## Calculated shear modulus, formation energy and bulk modulus of crystals that contain iodine

Calculations with PET-MAD-S 1.6+D3(BJ), run in UPET, supplied the shear modulus, formation energy and bulk modulus of the 19 crystals that contain iodine collected in the table below.

| crystal | structure | shear modulus (GPa) | formation energy (eV/atom) | bulk modulus (GPa) |
|---|---|---|---|---|
| Ag4I3Cl | Pm-3m | 12 | −0.46 | 41.29 |
| Ca4CI4 | I4/mmm | 23 | −1.30 | 39.39 |
| SrCaSbI | P4/mmm | 25 | −1.54 | 35.43 |
| ZnCdAsI | P3m1 | 16 | −0.44 | 33.57 |
| ZnCdAsI | R3m | 12 | −0.37 | 32.12 |
| HfPI | P3m1 | 22 | −1.05 | 29.91 |
| Na3Li3I2Cl4 | P2/m | 16 | −1.94 | 28.77 |
| ZnAl2P2I2 | Fmm2 | 16 | −0.50 | 24.49 |
| SrCaI2F2 | R-3m | 10 | −3.05 | 22.99 |
| AsTeI | P3m1 | 14 | −0.26 | 22.92 |
| BiSbS2I2 | Pmc2_1 | 11 | −0.61 | 21.45 |
| SrPbI2F2 | R-3m | 8 | −2.47 | 21.19 |
| Ag4I3Cl | P3m1 | 6 | −0.46 | 19.56 |
| CaCdI4 | P2/m | 8 | −1.54 | 14.76 |
| CdHgI4 | P-4m2 | 6 | −0.76 | 13.72 |
| MgCdI4 | P2_1/m | 6 | −1.17 | 12.43 |
| BiSbI6 | R3 | 7 | −0.73 | 11.50 |
| BiSbI6 | P312 | 6 | −0.72 | 10.91 |
| YSbI6 | R3 | 6 | −1.28 | 10.57 |

In this set of crystals, the bulk modulus does not appear to depend in any clear way on the formation energy.